### Calculated change in volume per atom, distance to the site's neighbours and gap between filled and empty levels of phosphorus-doped crystals that contain arsenic

We begin with a table of 8 phosphorus-doped crystals that contain arsenic and their change in volume per atom, distance to the site's neighbours and gap between filled and empty levels. The values come from calculations with PBE, carried out in VASP.

| crystal | crystal structure | defect | change in volume (%) | mean distance to neighbours (Å) | gap between filled and empty levels (eV) |
|---|---|---|---|---|---|
| SbAs2Te3 | P3m1 | P-doped, cell of 36 atoms | -0.21 | 2.922 | 0.00 |
| Sb2As2Te5Se | Cm | P-doped, cell of 30 atoms | -2.46 | 2.901 | 0.00 |
| Cu3AsS4 | Pmn2_1 | P-doped, cell of 32 atoms | -1.36 | 2.118 | 0.02 |
| RuSbAs | Pmn2_1 | P-doped, −1% biaxial strain in the (010) plane, cell of 24 atoms | -0.40 | 2.456 | 0.06 |
| GaAs | zinc blende | P-doped, cell of 32 atoms | -0.82 | 2.412 | 0.24 |
| BAs | wurtzite | P-doped, cell of 36 atoms | -0.94 | 1.996 | 1.13 |
| Li2NbAsO6 | R3 | P-doped, cell of 40 atoms | -1.81 | 1.747 | 2.75 |
| MgAs2H4O8 | P-1 | P-doped, cell of 30 atoms | -2.13 | 1.553 | 3.57 |

If we compare the distance to the site's neighbours with the gap between filled and empty levels, we see a general tendency for a larger distance to the site's neighbours to come with a smaller gap between filled and empty levels. An exception is P-doped RuSbAs. Its distance to the site's neighbours (2.456 Å) is larger than that of P-doped Cu3AsS4 (2.118 Å), while its gap between filled and empty levels (0.06 eV) is larger than that of P-doped Cu3AsS4 (0.02 eV). Among the crystals, 3 contain antimony. Their mean gap between filled and empty levels is 0.02 eV, against 1.54 eV for the other crystals.